Calculations with GFN1-xTB in tblite 0.8.0 have given us the bulk modulus, volume per atom, Poisson's ratio and maximum zone-centre phonon frequency without LO shift of 14 crystals that contain selenium, which are set out in the table below.

```
crystal	structure	bulk modulus (GPa)	volume per atom (Å³)	Poisson's ratio	max. phonon at Γ, no LO shift (cm⁻¹)
HfW3Se8	P1	42.00	20.3	0.2600	261.2
CdPb5Se6	C2/m	45.55	26.1	0.2419	176.1
ZrWSe4	P-6m2	49.92	21.3	0.3234	271.0
ZrWSe3S	P3m1	50.83	20.8	0.3179	372.3
ZrW3Se8	P-6m2	51.54	20.1	0.2753	299.4
ReW3Se6S2	Pm	52.69	18.2	0.2621	411.9
WMoSe2S2	P-6m2	53.84	18.2	0.2658	436.2
WMoSe2S2	P3m1	55.57	18.3	0.2628	414.8
W2Mo2SeS7	Pm	57.03	17.4	0.2665	429.9
Mo6SbSe8	R-3	58.98	21.1	0.2872	289.1
NbW3SeS7	P3m1	59.27	17.1	0.2895	447.7
WSeS	P-6m2	59.32	17.9	0.2272	444.1
NbW3Se2S6	P3m1	59.95	17.2	0.3102	441.1
BeSe	zinc blende	87.80	17.0	0.1873	553.3
```

In most cases, the crystals whose volume per atom is larger are those whose maximum zone-centre phonon frequency without LO shift is lower. Against this trend, Mo6SbSe8 combines a larger volume per atom than HfW3Se8 (21.1 Å³ versus 20.3 Å³) with a maximum zone-centre phonon frequency without LO shift that is higher (289.1 cm⁻¹ versus 261.2 cm⁻¹). The highest maximum zone-centre phonon frequency without LO shift in the table belongs to BeSe (553.3 cm⁻¹), and the lowest to CdPb5Se6 (176.1 cm⁻¹). If we group together the 8 crystals that contain sulfur, their mean maximum zone-centre phonon frequency without LO shift comes to 424.8 cm⁻¹, while the other crystals average 308.3 cm⁻¹.